Crystals that contain oxygen, maximum atomic spin moments from calculation

For 18 crystals that contain oxygen, maximum atomic spin moments were computed at the PBE+U level using VASP and are summarized in the table. Structural relaxation was performed with PBE before the property calculations. Mean atomic mass is determined by the formula and was not computed.

```
crystal,structure,max. spin moment of an atom (μB),mean atomic mass (u)
Ti2NbO6,P-3m1,0.429,31.63
LaCr2BO6,R32,2.800,34.97
TiVP4O14,P1,1.012,22.33
HfTi2VO8,Pmmm,1.062,37.76
NbIr2RuO8,Cmm2,0.429,58.87
Gd2O3,R-3c,6.840,72.50
SrCaCr2O4,I4/mmm,3.607,36.96
SrCaFe2O4,I4/mmm,3.779,37.92
CoH4BrClO2,Cm,2.727,23.37
CoCO3,R-3c,2.765,23.79
La2VFeO6,P4/mmm,4.364,48.06
Ba2CrSi2O8,P4bm,2.236,39.29
La2AlRuO6,P4/mmm,0.626,50.19
Sr2FeNiO6,P4/mmm,3.583,38.58
SrCaCo2O4,I4/mmm,2.490,38.70
Cr2SiO4,Fddd,3.604,28.01
NiCO3,R-3c,1.822,23.74
CoNiO3,R3c,3.266,33.12
```

Maximum atomic spin moment and mean atomic mass show no systematic correlation here.